Fermi velocity and density of states near the Fermi level of crystals that contain nickel

We calculated the Fermi velocity and density of states near the Fermi level of 8 crystals that contain nickel with LDA, running the calculations in FLEUR. The table gathers the results. Before these calculations, the crystal structures had been relaxed with a different method, PBE. Note the difference in origin: the mean atomic mass follows from the formula, not from the calculations.

```
crystal             mean Fermi velocity (×10⁵ m/s)  DOS within 0.2 eV of the Fermi level (states/eV per atom)  mean atomic mass (u)
ZrInNiAu (P4mm)                               5.39                                                      0.444                115.43
NiRu (R-3m)                                   3.55                                                      1.398                 79.88
Nb2CoNi (Pmmm)                                3.66                                                      1.071                 75.86
NiCu3 (R-3m)                                  5.31                                                      0.533                 62.33
GaNi3 (Cu3Au type)                            2.12                                                      1.075                 61.45
AlNiCu2 (Cmmm)                                4.75                                                      0.511                 53.19
NiS (NiAs type)                               3.33                                                      0.664                 45.38
NiSi (zinc blende)                            8.34                                                      0.487                 43.39
```

As a rough rule, crystals with a higher density of states near the Fermi level tend to have a lower Fermi velocity. The trend breaks for NiRu and GaNi3: NiRu has a higher density of states near the Fermi level (1.398 states/eV per atom, against 1.075 states/eV per atom for GaNi3), but the Fermi velocity of NiRu is higher, at 3.55 ×10⁵ m/s against 2.12 ×10⁵ m/s. For Fermi velocity, the table runs from 2.12 ×10⁵ m/s for GaNi3 up to 8.34 ×10⁵ m/s for NiSi.